Calculated formation energy and maximum atomic spin moment of crystals that contain oxygen

Calculations with Quantum ESPRESSO at the PBEsol level yielded the formation energy and maximum atomic spin moment reported below for 13 crystals that contain oxygen.

| crystal | formation energy (eV/atom) | max. spin moment of an atom (μB) |
|---|---|---|
| FeRuBi2O6 (R3) | -1.11 | 3.4 |
| Ca3Ru2O7 (I4/mmm) | -2.02 | 1.0 |
| NaSr3IrO6 (R-3c) | -2.18 | 0.8 |
| AlFe2BiO6 (R3) | -1.66 | 3.5 |
| GaFeO3 (R-3) | -1.57 | 3.6 |
| AlFeBi2O6 (R3) | -1.69 | 3.7 |
| ZnCoO2 (P3m1) | -1.03 | 2.4 |
| MnP2O6 (P-31m) | -1.98 | 4.2 |
| La2MnFeO6 (R-3) | -2.60 | 3.4 |
| CrCoO4 (Pnma) | -1.47 | 0.5 |
| Ga3FeO6 (R3) | -1.74 | 3.7 |
| Na2FeO3 (Cmc2_1) | -1.47 | 2.4 |
| TiV2WO8 (Pm) | -2.51 | 1.1 |

Among the crystals in the table, MnP2O6 has the largest maximum atomic spin moment (4.2 μB), whereas CrCoO4 has the smallest (0.5 μB). In this set of crystals, knowing the maximum atomic spin moment gives little indication of the formation energy. For the 7 crystals that contain iron, the mean maximum atomic spin moment amounts to 3.4 μB, whereas the other crystals have a mean of 1.7 μB.

Whether each of these crystals can actually be made cannot be decided from such calculations, and some are known only on paper.